### Calculated formation energy and band gap for crystals that contain beryllium

Formation energy and band gap of 15 crystals that contain beryllium, from PBEsol calculations in Quantum ESPRESSO. Mean atomic mass: from the formula, not from the calculations.

\begin{tabular}{lrrrr}
\hline
crystal & structure & formation energy (eV/atom) & mean atomic mass (u) & band gap (eV) \\
\hline
VBe2 & P6\_3/mmc & -0.2109 & 23 & 0.000 \\
LiBeCuIr & F-43m & -0.1757 & 68 & 0.000 \\
MgBe7 & P-6m2 & 0.2552 & 11 & 0.000 \\
Be5Pd & F-43m & -0.3346 & 25 & 0.000 \\
BeCu3O4 & P3m1 & -0.9612 & 33 & 0.000 \\
YTaBe2Si2 & P-3m1 & -0.5532 & 57 & 0.000 \\
BeCdPb2As4 & I-42m & 0.0420 & 104 & 0.000 \\
Be5Cd & R32 & 0.2932 & 26 & 0.000 \\
BeTe4S & I-4 & 0.0976 & 92 & 0.000 \\
Ca2BeN2 & I4/mmm & -1.0685 & 23 & 1.019 \\
ZnBe3Se4 & P3m1 & -0.7324 & 51 & 2.436 \\
ZnBe3O4 & Amm2 & -2.3708 & 20 & 3.560 \\
LaScBe2O5 & Cc & -3.1470 & 31 & 4.257 \\
Mg2BeB2O6 & Pnn2 & -2.5644 & 16 & 5.741 \\
MgBe2B2O6 & Pnnm & -2.4431 & 15 & 6.066 \\
\hline
\end{tabular}

Crystals with a larger band gap mostly have a lower formation energy. For MgBe2B2O6 the band gap is larger than for LaScBe2O5 (6.066 eV, 4.257 eV), but the formation energy is higher (−2.4431 eV/atom, −3.1470 eV/atom). Be5Cd tops the table in formation energy with 0.2932 eV/atom, and LaScBe2O5 comes last with −3.1470 eV/atom. For the 5 crystals that contain oxygen, the mean formation energy is −2.2973 eV/atom, compared with −0.2387 eV/atom for the rest.